**Computed values for crystals that contain zirconium: band gap, elastic constant C13, elastic constant C44 and bulk modulus**

The following table gives calculated values for 8 crystals that contain zirconium: the band gap, elastic constant C13, elastic constant C44 and bulk modulus, obtained with r2SCAN+rVV10 in the unnamed plane-wave code.

| crystal | band gap (eV) | C13 (GPa) | C44 (GPa) | bulk modulus (GPa) |
|---|---|---|---|---|
| Mg2ZrTiO6 (P4/mmm) | 1.81 | 94.2 | 58.3 | 184.98 |
| Ca2ZrTiO6 (P4/mmm) | 2.90 | 89.2 | 82.2 | 183.31 |
| ZrTiSn2O6 (R3m) | 2.32 | 71.2 | 32.8 | 126.61 |
| ZrWTe2S2 (P-6m2) | 0.00 | 13.6 | 14.5 | 41.60 |
| ZrSeS (P3m1) | 0.57 | 8.8 | 10.2 | 35.84 |
| Zr2SeS3 (P3m1) | 0.86 | 8.7 | 10.1 | 36.65 |
| ZrMoS4 (P-6m2) | 0.00 | 8.7 | 8.2 | 48.81 |
| ZrS2 (CdI2 type) | 1.17 | 8.7 | 10.1 | 37.71 |

With 184.98 GPa, the bulk modulus of Mg2ZrTiO6 is the highest in the table. The bulk modulus of ZrSeS, 35.84 GPa, is the lowest. On the whole, the elastic constant C13 and the bulk modulus rise together: where the elastic constant C13 is higher, the bulk modulus is mostly higher too. The trend does not hold for ZrSeS and ZrMoS4. Although ZrSeS has the higher elastic constant C13, 8.8 GPa compared with 8.7 GPa, its bulk modulus of 35.84 GPa is lower than that of ZrMoS4, 48.81 GPa. A mean bulk modulus of 40.12 GPa is found for the 5 crystals that contain sulfur, against 164.97 GPa for the remaining ones. These results do not tell us whether each crystal can actually be made. Some of them are known only from calculations.